## Computed density and volume per atom, crystals of two elements

The table below gives calculated density and volume per atom for 7 crystals of two elements, obtained with RPBE+D4 as implemented in the unnamed plane-wave code. Mean atomic masses are included for reference and are derived from the formulae, not from the calculations.

```
crystal	structure	density (g/cm³)	mean atomic mass (u)	volume per atom (Å³)
TiAl3	I4/mmm	3.48	32.2	15.39
TiSi2	Fddd	4.24	34.7	13.57
ZnO	wurtzite	5.60	40.7	12.06
MoSi2	P6_222	6.51	50.7	12.93
AlNi3	Cu3Au type	7.73	50.8	10.90
MoP	WC type	7.58	63.5	13.91
HfO2	fluorite	10.65	70.2	10.94
```

On the whole, mean atomic mass and density rise together: where the mean atomic mass is higher, the density tends to be higher as well. One counter-example is MoP, whose mean atomic mass of 63.5 u is higher than the 50.8 u of AlNi3. Even so, its density is lower, at 7.58 g/cm³ compared with 7.73 g/cm³. The values of density span from 3.48 g/cm³ (TiAl3) up to 10.65 g/cm³ (HfO2).